Using PBE in GPAW 26.7.0, the bulk modulus, Young's modulus and density were calculated for 8 crystals of space group R-3m, and the results are tabulated below.

```
crystal   bulk modulus (GPa)  Young's modulus (GPa)  density (g/cm³)
CuInS2                  58.0                  37.60            4.279
AlGa3H12                32.4                  67.58            2.044
KYS2                    42.8                  68.64            3.063
RbLaCl4                 21.3                  25.39            3.130
MgAl                    53.0                  70.65            2.184
Si5PbN8                234.8                 430.95            5.654
Ti2MoB6                274.0                 547.26            5.509
BaPbF4                  60.1                  59.91            6.063
```

As a tendency, a higher bulk modulus goes with a higher density. Compare MgAl with RbLaCl4: the bulk modulus is 53.0 GPa against 21.3 GPa, so higher for MgAl, while the density of MgAl is lower, 2.184 g/cm³ against 3.130 g/cm³. Values of density range from 2.044 g/cm³ for AlGa3H12 to 6.063 g/cm³ for BaPbF4.